### Calculated band gaps of crystals that contain nitrogen

For 7 crystals that contain nitrogen, the band gaps were calculated with PBE+D3, using PySCF. The table collects the results. The crystal structures had been relaxed with PBE before these calculations. The column of mean atomic masses is derived from the formulas rather than computed.

| crystal | mean atomic mass (u) | band gap (eV) |
|---|---|---|
| Si2GeN4 (Imma) | 26.4 | 1.8 |
| GaAlN2 (Pmn2_1) | 31.2 | 2.6 |
| Ge2SiN4 (spinel) | 32.8 | 1.6 |
| Li3N (P6/mmm) | 8.7 | 1.1 |
| AlN (wurtzite) | 20.5 | 4.1 |
| Ge3N4 (Fd-3m) | 39.1 | 1.9 |
| Si3N4 (Fd-3m) | 20.0 | 3.3 |

Knowing the band gap of a crystal here says little about its mean atomic mass.

With PBE+D3, calculated band gaps tend to fall below the measured values.